For 14 crystals that contain silicon, the densities of states near the Fermi level were calculated with LDA, using FLEUR MaX-R8.1. The values are given in the table below. The geometries were taken from an earlier relaxation with r2SCAN. The mean atomic mass is included for reference. It is obtained from the formula, not from the calculations. Whether each of these crystals can actually be made is not established by such calculations. Some are known only on paper.

| crystal | structure | DOS within 0.2 eV of the Fermi level (states/eV per atom) | mean atomic mass (u) |
|---|---|---|---|
| SiGe2Pb3 | P3m1 | 0.148 | 132 |
| HfNbSi | Ima2 | 0.593 | 100 |
| Si2Pb | P3m1 | 0.103 | 88 |
| W2MoSi4Ge2 | C2/m | 0.122 | 80 |
| Ta2MoSi6 | I4/mmm | 0.229 | 70 |
| SiSn2C | P-4m2 | 0.104 | 69 |
| Ni2PtSi3Ge3 | Amm2 | 0.397 | 68 |
| TiTaWSi6 | P2 | 0.343 | 65 |
| Ni5SiAs | P4/mmm | 0.576 | 57 |
| TiNiSiGe | Pmn2_1 | 0.327 | 52 |
| TiSi | Pnma | 0.317 | 38 |
| NbSi3C4 | Cmmm | 0.220 | 28 |
| NaAlSi | P4/nmm | 0.145 | 26 |
| SiC | NiAs type | 0.107 | 20 |

The values of the mean atomic mass and of the density of states near the Fermi level show no evident relation to each other in this table. SiSn2C (mean atomic mass 69 u, density of states near the Fermi level 0.104 states/eV per atom) and Ni2PtSi3Ge3 (mean atomic mass 68 u, density of states near the Fermi level 0.397 states/eV per atom) agree closely in the first property but not in the second. The mean density of states near the Fermi level is 0.433 states/eV per atom among the 3 crystals that contain nickel and 0.221 states/eV per atom among those that do not. HfNbSi is found to have the highest density of states near the Fermi level in the table (0.593 states/eV per atom), while Si2Pb has the lowest (0.103 states/eV per atom).